**Calculated band gaps of crystals that contain oxygen**

For 16 crystals that contain oxygen, the band gaps were calculated with LDA (VWN), using FLEUR. The results are gathered in the table below. Before these calculations, the structures had been relaxed with another method, r2SCAN. The mean atomic mass follows from the formula alone, so it is not among the calculated results.

```
crystal	structure	mean atomic mass (u)	band gap (eV)
HfO2	I4_1/amd	70.16	4.3
Lu2Y3AlO9	P31m	52.51	4.3
HfZnO3	R-3	58.37	3.9
ZrHfO4	P4/mmm	55.62	3.2
Sr3HfTi2O9	P-3m1	45.41	2.2
PbZrO3	P4mm	69.28	2.1
AlCuO2	P6_3/mmc	30.63	2.0
Nb2O5	P2/m	37.97	1.6
BaZrGa2O6	P4/mmm	46.40	1.6
SrCaSn2O6	P4/mmm	46.11	1.4
BaTiAl2O6	P4/mmm	33.52	0.4
BaTaNO2	P4/mmm	72.86	0.2
AlRuBi2O6	R-3	64.20	0.0
Ag2O	CdI2 type	77.25	0.0
BaWO3	cubic perovskite	73.83	0.0
LaCuO3	cubic perovskite	50.09	0.0
```

Among the crystals, 4 contain hafnium. Their mean band gap is 3.4 eV, against 1.1 eV for the other crystals. In this table the band gap and the mean atomic mass show no clear relation to each other.